Results for crystals of space group Imm2: mean nearest-neighbour distance and density

Calculations with PET-OMat-S in UPET were made for 12 crystals of space group Imm2, and the mean nearest-neighbour distance and density obtained from them are listed below. Unlike the other columns, the mean atomic mass was not calculated but taken from the chemical formula.

| crystal | mean atomic mass (u) | mean nearest-neighbour distance (Å) | density (g/cm³) |
|---|---|---|---|
| Al6CoNiRu | 42 | 2.4630 | 4.4 |
| Zn5TeSe3S | 72 | 2.4796 | 5.0 |
| Zr3HfN4 | 64 | 2.2810 | 8.8 |
| CuGe2Te2Se | 90 | 2.5479 | 5.8 |
| TaCrN2 | 65 | 2.1218 | 11.3 |
| B5As3N2 | 31 | 1.7642 | 4.9 |
| SiGe3 | 61 | 2.4275 | 4.5 |
| AlInBAs3 | 63 | 2.3622 | 4.8 |
| CeZnCu | 90 | 2.7515 | 7.7 |
| Si3Ge4Sn2C | 62 | 2.3634 | 4.7 |
| ZrHfNbN3 | 67 | 2.2346 | 9.6 |
| Lu3PdPt2Bi3 | 183 | 2.8662 | 12.3 |

Where the density was higher, the mean atomic mass was mostly higher too. One exception was TaCrN2: its density was higher than that of CuGe2Te2Se (11.3 g/cm³ against 5.8 g/cm³), yet its mean atomic mass, 65 u, was lower than the 90 u of CuGe2Te2Se. CuGe2Te2Se was the less dense of the two even though its atoms were heavier. The reason was the room they took up: the volume per atom was 25.930 Å³, against 9.575 Å³ for TaCrN2, and density is the mean atomic mass divided by the volume per atom. Zr3HfN4 and Zn5TeSe3S also ran against the tendency. Zr3HfN4 had the higher density, 8.8 g/cm³ against 5.0 g/cm³, but its mean atomic mass was lower, 64 u compared with 72 u. The lower density of Zn5TeSe3S came from the space its atoms occupied. Its volume per atom of 24.041 Å³ exceeded the 12.045 Å³ of Zr3HfN4 by enough to outweigh the heavier atoms of Zn5TeSe3S, as density is the mean atomic mass divided by that volume. The highest density in the table was that of Lu3PdPt2Bi3, 12.3 g/cm³, and the lowest was that of Al6CoNiRu, 4.4 g/cm³. Calculations of this kind did not show whether all of these crystals could be made, and some of them existed only on paper.